Table of density and lattice parameter a, calculated with PBE in CP2K 2026.2, covering 9 crystals of space group P4/mmm that contain tellurium. The mean atomic mass needs no calculation beyond the formula.

| crystal | density (g/cm³) | mean atomic mass (u) | a (Å) |
|---|---|---|---|
| Pb2TeSe | 7.8 | 155 | 4.5479 |
| TiPbTeO2 | 7.2 | 83 | 4.1303 |
| SnPbTeSe | 6.9 | 133 | 4.4989 |
| NaBiTe2 | 6.1 | 122 | 4.5797 |
| MnCrTe2 | 6.1 | 91 | 4.1046 |
| Ge2SnTe3 | 6.1 | 108 | 4.3689 |
| CdGe3Te2S2 | 5.5 | 81 | 4.0917 |
| SrZrTeO2 | 5.2 | 68 | 4.2948 |
| MgGeTeSe | 5.1 | 76 | 4.1254 |

The largest lattice parameter a in the table is that of NaBiTe2 (4.5797 Å), the smallest that of CdGe3Te2S2 (4.0917 Å). The mean atomic mass broadly follows the lattice parameter a: a larger lattice parameter a usually comes with a higher mean atomic mass. SrZrTeO2 goes against this: its lattice parameter a is larger than that of MnCrTe2 (4.2948 Å against 4.1046 Å), yet its mean atomic mass of 68 u is lower than the 91 u of MnCrTe2.